## Overview of point defects in crystals that contain sulfur with calculated maximum gap near the Fermi level and change in volume per atom

We calculate the maximum gap near the Fermi level and change in volume per atom of 6 point defects in crystals that contain sulfur with SG4, using VASP 6.6.1, and collect the values in the table below.

| crystal | crystal structure | defect | max. gap near the Fermi level (eV) | change in volume (%) |
|---|---|---|---|---|
| CdAg2SnSeS3 | Cm | 16.7% Cl | 0.4 | 3.31 |
| ZnS | P6_3mc | 6.25% Sn | 0.8 | 3.19 |
| CdAg2SnSe2S2 | Fmm2 | Br-doped, cell of 32 atoms | 0.2 | 2.21 |
| CdCu2SiS4 | Pmn2_1 | Ge-doped, cell of 32 atoms | 0.9 | 0.83 |
| Mg2AlAgS4 | I-42m | Zn-doped, cell of 40 atoms | 2.3 | -0.79 |
| BaLaAlS4 | P2_1/m | Sc-doped, cell of 28 atoms | 1.6 | -1.54 |

The table shows a tendency for the change in volume per atom to decrease as the maximum gap near the Fermi level increases. Counter to this tendency, the change in volume per atom of CdAg2SnSeS3 with 16.7% Cl (3.31 %) is larger than that of Br-doped CdAg2SnSe2S2 (2.21 %), even though the maximum gap near the Fermi level of CdAg2SnSeS3 with 16.7% Cl is larger (0.4 eV vs 0.2 eV). CdAg2SnSeS3 with 16.7% Cl has the largest change in volume per atom in the table, at 3.31 %, and Sc-doped BaLaAlS4 the smallest, at -1.54 %.